A computational survey of maximum gap near the Fermi level and maximum shift of a host atom in sulfur interstitials

Using VASP at the r2SCAN+D3(BJ) level, we have calculated the maximum gap near the Fermi level and maximum shift of a host atom of 12 sulfur interstitials. The results are collected in the table below.

```
crystal	crystal structure	defect	max. gap near the Fermi level (eV)	max. shift of a host atom (Å)
MoSeS	P-3m1	S interstitial, cell of 37 atoms	0.35	1.508
Sb6Te6Se2S	Cm	S interstitial, cell of 31 atoms	0.45	1.213
Ga4TeSe2S	P3m1	S interstitial, cell of 33 atoms	0.81	1.349
ZrSnSeS3	P3m1	S interstitial, cell of 25 atoms	0.91	1.044
HfSnS4	P-3m1	S interstitial, cell of 25 atoms	0.99	1.041
HfSeS	P3m1	S interstitial, cell of 28 atoms	1.03	1.058
W2MoTeS5	Cm	S interstitial, cell of 28 atoms	1.16	1.549
Sb4Se3S3	Pm	S interstitial, cell of 41 atoms	1.22	0.942
HfS2	CdI2 type	S interstitial, cell of 28 atoms	1.34	1.053
ZrHfS4	P2/m	S interstitial, cell of 25 atoms	1.39	1.092
BiSI	Pnma	S interstitial, cell of 25 atoms	1.51	0.718
Al4Se3S	Cm	S interstitial, cell of 33 atoms	1.64	2.907
```

For the crystals listed, knowledge of the maximum gap near the Fermi level gives little indication of the maximum shift of a host atom. The largest maximum gap near the Fermi level in the table belongs to the S interstitial in Al4Se3S (1.64 eV), and the smallest to the S interstitial in MoSeS (0.35 eV).